Calculated electron mean free path at 300 K, electron–phonon coupling constant and mean nearest-neighbour distance of crystals that contain platinum

This entry collects the electron mean free path at 300 K, electron–phonon coupling constant and mean nearest-neighbour distance of 12 crystals that contain platinum. The values are results of r2SCAN calculations performed with the unnamed plane-wave code.

```json
[
  {"crystal": "BaGa3Pt (I4mm)", "electron mean free path at 300 K (nm)": 6.2, "electron–phonon coupling λ": 0.571, "mean nearest-neighbour distance (Å)": 2.732},
  {"crystal": "ZnPt3 (Cu3Au type)", "electron mean free path at 300 K (nm)": 5.4, "electron–phonon coupling λ": 0.566, "mean nearest-neighbour distance (Å)": 2.755},
  {"crystal": "AgPt5 (P4/mmm)", "electron mean free path at 300 K (nm)": 5.9, "electron–phonon coupling λ": 0.553, "mean nearest-neighbour distance (Å)": 2.780},
  {"crystal": "PtGe2 (Pnnm)", "electron mean free path at 300 K (nm)": 6.8, "electron–phonon coupling λ": 0.454, "mean nearest-neighbour distance (Å)": 2.505},
  {"crystal": "PdPtSi2 (Pmc2_1)", "electron mean free path at 300 K (nm)": 8.1, "electron–phonon coupling λ": 0.410, "mean nearest-neighbour distance (Å)": 2.425},
  {"crystal": "PdPtSiGe (Pmn2_1)", "electron mean free path at 300 K (nm)": 7.8, "electron–phonon coupling λ": 0.410, "mean nearest-neighbour distance (Å)": 2.448},
  {"crystal": "Pt4Mo (I4/m)", "electron mean free path at 300 K (nm)": 4.9, "electron–phonon coupling λ": 0.357, "mean nearest-neighbour distance (Å)": 2.743},
  {"crystal": "CuPt2 (CdI2 type)", "electron mean free path at 300 K (nm)": 10.9, "electron–phonon coupling λ": 0.292, "mean nearest-neighbour distance (Å)": 2.625},
  {"crystal": "Au3Pt (P-6m2)", "electron mean free path at 300 K (nm)": 23.9, "electron–phonon coupling λ": 0.266, "mean nearest-neighbour distance (Å)": 2.847},
  {"crystal": "AgPt (WC type)", "electron mean free path at 300 K (nm)": 23.4, "electron–phonon coupling λ": 0.234, "mean nearest-neighbour distance (Å)": 2.785},
  {"crystal": "Cu5Pt3 (R-3m)", "electron mean free path at 300 K (nm)": 14.7, "electron–phonon coupling λ": 0.207, "mean nearest-neighbour distance (Å)": 2.622},
  {"crystal": "CaPt6B2 (P6/mmm)", "electron mean free path at 300 K (nm)": 19.2, "electron–phonon coupling λ": 0.202, "mean nearest-neighbour distance (Å)": 2.238}
]
```

The mean nearest-neighbour distance ranges from 2.238 Å for CaPt6B2 to 2.847 Å for Au3Pt. The values of the electron–phonon coupling constant and those of the mean nearest-neighbour distance vary independently of one another, as far as this table shows.